### Density of states near the Fermi level, volume per atom, density and formation energy of crystals of space group P6_3/mmc that contain nitrogen

For 11 crystals of space group P6_3/mmc that contain nitrogen, the density of states near the Fermi level, volume per atom, density and formation energy were calculated with LDA. The calculations were done in VASP. The table shows the results. LDA usually gives volumes slightly smaller than measured. So the densities come out slightly too high.

| crystal | DOS within 0.2 eV of the Fermi level (states/eV per atom) | volume per atom (Å³) | density (g/cm³) | formation energy (eV/atom) |
|---|---|---|---|---|
| WMoN2 | 0.339 | 9.8 | 13.06 | -0.7102 |
| Ti2GaN | 0.400 | 12.4 | 6.03 | -1.4847 |
| Hf2AlN | 0.341 | 15.1 | 10.95 | -1.3309 |
| NbN | 0.509 | 10.7 | 8.33 | -1.2835 |
| Ti2AlN | 0.452 | 12.6 | 4.50 | -1.4213 |
| Ti2SiN | 0.357 | 11.8 | 4.85 | -1.5109 |
| Nb2AlN | 0.280 | 13.7 | 6.88 | -0.8969 |
| CrN | 0.653 | 7.7 | 7.16 | -0.9842 |
| WN | 0.311 | 9.9 | 16.61 | -0.6292 |
| NbMoN2 | 0.311 | 10.0 | 8.97 | -1.1634 |
| MoN | 0.371 | 9.7 | 9.42 | -0.8447 |

WN has a density of 16.61 g/cm³. This is the highest density in the table. Ti2AlN has the lowest density, at 4.50 g/cm³. In most cases, a higher density goes with a higher formation energy. One exception can be seen when Hf2AlN is compared with Nb2AlN. Hf2AlN has the higher density, 10.95 g/cm³ against 6.88 g/cm³. But its formation energy is lower, -1.3309 eV/atom against -0.8969 eV/atom. One element changes down its group in the series CrN 7.16 g/cm³, MoN 9.42 g/cm³, WN 16.61 g/cm³. Along this series, the density grows at each step. The mean density differs between two groups. It is 5.13 g/cm³ for the 3 crystals that contain titanium. It is 10.17 g/cm³ for the others.